For 9 crystals of three elements I computed the degree of spin polarisation near the Fermi level, density of states near the Fermi level, formation energy and maximum atomic spin moment using PBE as implemented in VASP 6.6.1. The values are collected below.

```
crystal    structure  degree of spin polarisation (%)  DOS within 0.2 eV of the Fermi level (states/eV per atom)  formation energy (eV/atom)  max. spin moment of an atom (μB)
FeWSn2          P2_1                            47.87                                                       0.76                        0.39                             2.164
Co2NiCu3      P4/mmm                            59.59                                                       1.11                        0.13                             1.709
TaCoRe          P3m1                            48.66                                                       1.00                        0.06                             1.700
Al5Co3Rh2      P-6m2                            23.46                                                       0.80                        0.01                             1.945
AlCo2Cu2      I4/mmm                            62.34                                                       0.98                       −0.07                             0.694
AlCo4Ge        P-6m2                            63.30                                                       1.60                       −0.13                             1.058
Fe4Si3Sn          R3                            74.32                                                       0.84                       −0.22                             1.507
Nb4CrN5         C2/m                             6.97                                                       0.50                       −0.88                             2.329
FeNiF4          Cmmm                             1.03                                                       0.66                       −1.83                             3.702
```

- Of all entries, FeNiF4 comes out with the largest maximum atomic spin moment (3.702 μB), while AlCo2Cu2 has the smallest (0.694 μB).
- As a rule, a larger maximum atomic spin moment goes with a lower degree of spin polarisation near the Fermi level in this table.
- An exception I find is Fe4Si3Sn, whose maximum atomic spin moment (1.507 μB) is larger than that of AlCo2Cu2 (0.694 μB) while its degree of spin polarisation near the Fermi level (74.32 %) is higher than that of AlCo2Cu2 (62.34 %).